# Films that contain iron: calculated mean nearest-neighbour distance, maximum atomic spin moment and work function

For 11 films that contain iron, the mean nearest-neighbour distance, maximum atomic spin moment and work function were calculated with PBEsol. The program used was the unnamed code. The table below shows the results.

```
crystal          crystal structure                    film  mean nearest-neighbour distance (Å)  max. spin moment of an atom (μB)  work function (eV)
Fe4CoPt5(110)               P4/mmm                   3.8 Å                                 2.53                              3.09                5.16
HfFeGe(10-10)                P-62m                  11.2 Å                                 2.51                              2.00                4.05
Fe4GeSn3(10-11)                  –  8 Å, Ge at the surface                                 2.49                              2.22                4.73
GaFe3(311)              Cu3Au type                   4.3 Å                                 2.38                              2.57                4.60
Fe5Co4Ni(110)               P4/mmm                   5.9 Å                                 2.38                              2.89                4.97
FeNi3(100)                  I4/mmm                   3.5 Å                                 2.37                              2.93                4.87
MnFe2(10-10)                 P-3m1                  13.6 Å                                 2.36                              3.03                4.16
FeGe(001)                    P2_13                   9.2 Å                                 2.36                              1.86                4.47
TaFe2MoSi4(001)                  –  9 Å, Ta at the surface                                 2.34                              0.90                3.64
ThFe2SiC(100)                 Cmcm                   5.8 Å                                 2.05                              0.83                4.09
FeNiB(010)                       –  8 Å, Fe at the surface                                 2.03                              2.41                4.05
```

The work function is largest for Fe4CoPt5(110), at 5.16 eV, and smallest for TaFe2MoSi4(001), at 3.64 eV. The maximum atomic spin moment and the work function tend to rise together: a larger maximum atomic spin moment usually goes with a larger work function. The tendency does not hold for MnFe2(10-10) and Fe4GeSn3(10-11). For MnFe2(10-10), the maximum atomic spin moment is 3.03 μB and the work function is 4.16 eV. For Fe4GeSn3(10-11), they are 2.22 μB and 4.73 eV. So MnFe2(10-10) has the larger maximum atomic spin moment but the smaller work function.